# The distance to the site's neighbours, density of states near the Fermi level and substitution energy of point defects in crystals that contain niobium from calculation

The table lists the distance to the site's neighbours, density of states near the Fermi level and substitution energy of 11 point defects in crystals that contain niobium. I calculated all values with PBEsol in Quantum ESPRESSO 7.5.

| crystal | crystal structure | defect | mean distance to neighbours (Å) | DOS within 0.4 eV of the Fermi level (states/eV per atom) | substitution energy (eV) |
|---|---|---|---|---|---|
| KNb4O5F | P4/mmm | B-doped, cell of 33 atoms | 2.119 | 0.335 | 7.45 |
| NbSiC2 | P3m1 | In-doped, cell of 36 atoms | 2.192 | 0.360 | 1.38 |
| NbN | WC type | O-doped, cell of 36 atoms | 2.236 | 0.099 | −0.98 |
| Nb4C3 | R-3m | N-doped, cell of 28 atoms | 2.251 | 0.335 | −1.43 |
| TaNbN | P31m | S-doped, cell of 27 atoms | 2.304 | 0.462 | 2.94 |
| NbCo2 | cubic Laves | Pt-doped, cell of 24 atoms | 2.443 | 1.489 | −0.32 |
| NbSi2 | P6_422 | Hf-doped, cell of 27 atoms | 2.728 | 0.303 | 0.17 |
| TaNbRu6 | P4/mmm | Ir-doped, cell of 32 atoms | 2.730 | 1.081 | −0.80 |
| NbAl2Ru | I-4m2 | Pt-doped, cell of 32 atoms | 2.778 | 0.539 | −0.55 |
| TiNbAl6 | Cmmm | Mo-doped, cell of 32 atoms | 2.790 | 0.313 | 0.36 |
| TaNbCr4 | F-43m | V-doped, cell of 24 atoms | 2.845 | 0.998 | 0.60 |

I see no clear connection between the distance to the site's neighbours and the substitution energy of these crystals. At the top of the substitution energy range is B-doped KNb4O5F with 7.45 eV, and at the bottom is N-doped Nb4C3 with −1.43 eV.

The defects are neutral, and their energies are for atoms exchanged with the pure elements.